Using PET-OMAD-S+D3(BJ) calculations run in UPET, the mean nearest-neighbour distance, minimum optical phonon frequency, maximum zone-centre phonon frequency without LO shift and formation energy were determined for 9 crystals that contain nitrogen. The results are shown below.

| crystal | mean nearest-neighbour distance (Å) | min. optical phonon at Γ (cm⁻¹) | max. phonon at Γ, no LO shift (cm⁻¹) | formation energy (eV/atom) |
|---|---|---|---|---|
| Y3Sc2N5 (R-3m) | 2.316 | 100.17 | 614.1 | -2.053 |
| Sc2GaInN4 (P-42m) | 2.017 | 136.02 | 633.8 | -1.037 |
| YSc2N3 (P-3m1) | 2.266 | 159.71 | 650.5 | -2.116 |
| Y2Sc4GaN7 (I4mm) | 2.172 | -154.49 | 690.5 | -1.796 |
| Zr2SiN4 (I-42d) | 1.833 | 129.62 | 850.1 | -1.513 |
| SiGe5N8 (R-3m) | 1.894 | 153.79 | 869.1 | -0.442 |
| AlGa3B4Sb4N4 (P-6m2) | 1.998 | -282.39 | 934.9 | 0.533 |
| Si2GeN4 (P2_1/m) | 1.743 | 132.53 | 1015.1 | -0.973 |
| ScB5N6 (P-62m) | 1.502 | -302.11 | 1584.7 | -1.075 |

The mean nearest-neighbour distance ranges from 1.502 Å for ScB5N6 to 2.316 Å for Y3Sc2N5. On the whole, the maximum zone-centre phonon frequency without LO shift runs against the mean nearest-neighbour distance, with crystals of larger mean nearest-neighbour distance mostly showing a lower maximum zone-centre phonon frequency without LO shift. Comparing AlGa3B4Sb4N4 with Zr2SiN4 shows a departure from the tendency: AlGa3B4Sb4N4 has the larger mean nearest-neighbour distance (1.998 Å versus 1.833 Å) but the higher maximum zone-centre phonon frequency without LO shift (934.9 cm⁻¹ versus 850.1 cm⁻¹). In the table of phonon frequencies, a negative value stands for an imaginary frequency. Such a mode indicates that the structure is not stable in this form. Whether all of these crystals can be made is not something calculations of this kind can show, and some exist only on paper.